Listed: band gaps of 8 crystals of space group C2/m, computed with evGW0@r2SCAN in VASP 6.6.1. Relaxation of the structures was done earlier, with r2SCAN, a different method. The mean atomic mass column is fixed by composition and is not a result of the calculations.

```
crystal,band gap (eV),mean atomic mass (u)
Ba2LaTaO6,5.4,69.05
GaIn2Ag3S6,2.1,67.94
In2O3,2.4,55.53
Ga2O3,4.7,37.49
Si4Ge,1.0,36.99
Si,0.8,28.09
Al2O3,7.8,20.39
C,4.9,12.01
```

The largest band gap is found for Al2O3 (7.8 eV), the smallest for Si (0.8 eV). No consistent trend links the band gap to the mean atomic mass across these crystals. A steady fall in band gap is seen as one element moves down its group: Al2O3 7.8 eV, Ga2O3 4.7 eV, In2O3 2.4 eV.